The table below lists the volume per atom and density of 12 crystals of space group Amm2, which we calculate with PBEsol in the unnamed plane-wave code. The mean atomic mass is given by the formula and is not a calculated result.

| crystal | volume per atom (Å³) | mean atomic mass (u) | density (g/cm³) |
|---|---|---|---|
| Mg14GaW | 20.61 | 37 | 2.990 |
| Ca5ZnO6 | 15.23 | 30 | 3.288 |
| Cs3V2CrF12 | 17.20 | 43 | 4.188 |
| Ti2Al5Ag | 15.64 | 42 | 4.494 |
| MgZn2CdO4 | 13.38 | 41 | 5.142 |
| GaIn3BiAs3 | 29.07 | 106 | 6.054 |
| BaSrRu2O6 | 12.38 | 52 | 7.015 |
| Hf3Ge3N4O6 | 12.50 | 57 | 7.517 |
| Zr2HfTi2NbN6 | 10.78 | 53 | 8.136 |
| Nb6B3C | 12.19 | 60 | 8.197 |
| HfNb3CN3 | 10.91 | 64 | 9.728 |
| Ta2W3CN4 | 10.33 | 98 | 15.769 |

The volume per atom is largest for GaIn3BiAs3, at 29.07 Å³, and smallest for Ta2W3CN4, at 10.33 Å³. The density and the volume per atom largely run against each other: a higher density usually comes with a smaller volume per atom. An exception is GaIn3BiAs3: its density of 6.054 g/cm³ is higher than that of Ca5ZnO6 (3.288 g/cm³), while its volume per atom of 29.07 Å³ is larger than that of Ca5ZnO6 (15.23 Å³). What makes GaIn3BiAs3 denser than Ca5ZnO6 is the mass of its atoms, 106 u on average against 30 u. This more than compensates for the larger volume each atom occupies in GaIn3BiAs3. Splitting the table, we find a mean volume per atom of 11.13 Å³ for the 4 crystals that contain nitrogen and of 16.96 Å³ for the rest. These results say nothing about whether each crystal can actually be synthesised. Some exist only as computed structures.